The 6 films with (101) faces in the table are listed with their work function and net spin moment per atom. These were obtained from calculations with LDA in SIESTA. The geometries come from an earlier relaxation with PBE.

```
crystal        crystal structure    film  work function (eV)  net moment per atom (μB)
BaCo2As2(101)             I4/mmm   3.8 Å               4.279                       0.3
Ni2Pd(101)                I4/mmm  12.9 Å               4.765                       0.6
SrFe2As2(101)             I4/mmm   7.5 Å               3.998                       0.6
Co2B(101)                 I4/mcm   4.8 Å               4.851                       0.7
Co2Pt3Rh(101)             P4/mmm  10.6 Å               5.029                       0.8
FeNi(101)                 P4/mmm  12.3 Å               5.041                       1.7
```

The net spin moment per atom ranges from 0.3 μB for BaCo2As2(101) to 1.7 μB for FeNi(101). The net spin moment per atom and the work function tend to rise together. SrFe2As2(101) and BaCo2As2(101) run against this tendency. SrFe2As2(101) has the larger net spin moment per atom, 0.6 μB against 0.3 μB, but its work function, 3.998 eV, is smaller than the 4.279 eV of BaCo2As2(101).